Here we collect calculated mean nearest-neighbour distance, shear modulus and density for 9 crystals that contain barium. The calculations used PET-OMAD-S and were run in UPET.

| crystal | structure | mean nearest-neighbour distance (Å) | shear modulus (GPa) | density (g/cm³) |
|---|---|---|---|---|
| BaSr3 | Fm-3m | 4.10 | 6.3 | 3.14 |
| BaCl2 | P-62m | 3.11 | 14.9 | 4.08 |
| Ba3SrCl8 | Pm-3m | 3.06 | 10.2 | 3.54 |
| BaMgSi | P4/nmm | 3.00 | 23.2 | 3.84 |
| Ba2Mg4SbAs3 | Cm | 2.83 | 29.4 | 4.30 |
| BaPb3F8 | Pm-3m | 2.57 | 19.6 | 7.12 |
| BaS3 | P-42_1m | 2.36 | 23.8 | 4.07 |
| Ba2CaMoO6 | I4/m | 2.13 | 51.1 | 5.79 |
| BaWMoPbO8 | I-4 | 1.93 | 21.4 | 6.66 |

Crystals with a larger mean nearest-neighbour distance mostly have a lower shear modulus, though this is a tendency and not a strict rule. Compare Ba2Mg4SbAs3 with BaWMoPbO8. Although Ba2Mg4SbAs3 has the larger mean nearest-neighbour distance (2.83 Å versus 1.93 Å), its shear modulus of 29.4 GPa is higher than the 21.4 GPa of BaWMoPbO8. BaMgSi is a further exception. Its mean nearest-neighbour distance is larger than that of BaPb3F8 (3.00 Å against 2.57 Å), yet its shear modulus is higher than that of BaPb3F8 (23.2 GPa against 19.6 GPa). Of all the crystals listed, Ba2CaMoO6 has the highest shear modulus, at 51.1 GPa. The lowest value belongs to BaSr3, at 6.3 GPa.